For 10 hydrogen interstitials, the table reports the defect formation energy and maximum gap near the Fermi level as calculated with PBEsol in VASP 6.6.1.

| crystal | crystal structure | defect | defect formation energy (eV) | max. gap near the Fermi level (eV) |
|---|---|---|---|---|
| HfO2 | P2_1/c | H interstitial, cell of 25 atoms | 2.355 | 3.987 |
| MgGeO3 | R-3 | H interstitial, cell of 41 atoms | 2.472 | 3.565 |
| Si2GeN4 | Imma | H interstitial, cell of 29 atoms | 2.496 | 1.805 |
| Rb2IBr | P4/mmm | H interstitial, cell of 33 atoms | 2.110 | 1.693 |
| AlIn3O6 | R3 | H interstitial, cell of 41 atoms | 0.966 | 1.616 |
| Sc2SnPbO6 | R3 | H interstitial, cell of 31 atoms | 0.918 | 1.292 |
| Al2AsP | Pmn2_1 | H interstitial, cell of 33 atoms | 1.894 | 0.869 |
| ScAlN2 | R-3m | H interstitial, cell of 29 atoms | 1.831 | 0.814 |
| Mg3TeC | Pm-3m | H interstitial, cell of 36 atoms | 0.596 | 0.765 |
| Ga6AsP5 | P3m1 | H interstitial, cell of 49 atoms | 1.841 | 0.702 |

At 2.496 eV, the defect formation energy of the H interstitial in Si2GeN4 is the highest in the table. The lowest defect formation energy belongs to the H interstitial in Mg3TeC, with 0.596 eV. Crystals with a larger maximum gap near the Fermi level tend to have a higher defect formation energy as well, though not in every case. Compared with the H interstitial in Ga6AsP5, the H interstitial in Sc2SnPbO6 has a larger maximum gap near the Fermi level (1.292 eV against 0.702 eV) and still a defect formation energy that is lower (0.918 eV against 1.841 eV). The defect energies apply to neutral defects, with atoms exchanged with the pure elements.